Listed here are 9 crystals that contain phosphorus together with their formation energy and mean nearest-neighbour distance, which were computed with SevenNet-l3i5 using SevenNet. The mean atomic mass needs no calculation of the crystal and is obtained from the formula alone. Whether every crystal listed here can be made is not something these calculations reveal, and some are known only as computed structures.

| crystal | structure | formation energy (eV/atom) | mean atomic mass (u) | mean nearest-neighbour distance (Å) |
|---|---|---|---|---|
| GaPO4 | P3_121 | -2.12 | 27.45 | 1.595 |
| Ag3PO4 | P-43n | -1.07 | 52.32 | 1.886 |
| Ga5SbAsPN2 | Cm | -0.07 | 60.43 | 2.152 |
| ZnAlPS | R3m | -0.74 | 38.85 | 2.337 |
| LuNi4P2 | P4_2/mnm | -0.87 | 67.38 | 2.354 |
| Ga2AsP | Pm | -0.38 | 61.34 | 2.405 |
| CaAg2P2 | I4/mmm | -0.42 | 63.55 | 2.567 |
| BaSrCuP2 | Cmc2_1 | -0.80 | 70.09 | 2.653 |
| Cs2AgPBr6 | P4/mmm | -0.98 | 88.41 | 2.876 |

Among the entries, Cs2AgPBr6 has the largest mean nearest-neighbour distance at 2.876 Å, while GaPO4 has the smallest, at 1.595 Å. There is a general tendency for the mean atomic mass to be higher in crystals whose mean nearest-neighbour distance is larger. ZnAlPS and Ag3PO4 go against this: ZnAlPS has the larger mean nearest-neighbour distance of the two (2.337 Å against 1.886 Å), yet its mean atomic mass is lower (38.85 u against 52.32 u). ZnAlPS and LuNi4P2 nearly match in mean nearest-neighbour distance, at 2.337 Å and 2.354 Å, but not in mean atomic mass, where they give 38.85 u and 67.38 u.